The table lists the mean nearest-neighbour distance and band gap of 9 single layers, calculated with rev-vdW-DF2 in Quantum ESPRESSO.

| crystal | mean nearest-neighbour distance (Å) | band gap (eV) |
|---|---|---|
| SrPbPI | 2.993 | 1.1 |
| GeTeSe | 2.701 | 0.0 |
| Pt2Se3S | 2.463 | 1.4 |
| HfWSe4 | 2.584 | 0.0 |
| TiPbTe3 | 2.877 | 0.0 |
| Ge2PBr | 2.497 | 1.2 |
| ZrHfSe3S | 2.617 | 0.5 |
| GaIn3Se2S2 | 2.513 | 1.5 |
| GaSe | 2.466 | 1.9 |

The tendency is clear but not strict: a larger mean nearest-neighbour distance usually means a smaller band gap. The tendency fails for SrPbPI and HfWSe4. Although SrPbPI has the larger mean nearest-neighbour distance (2.993 Å against 2.584 Å), its band gap is larger (1.1 eV against 0.0 eV).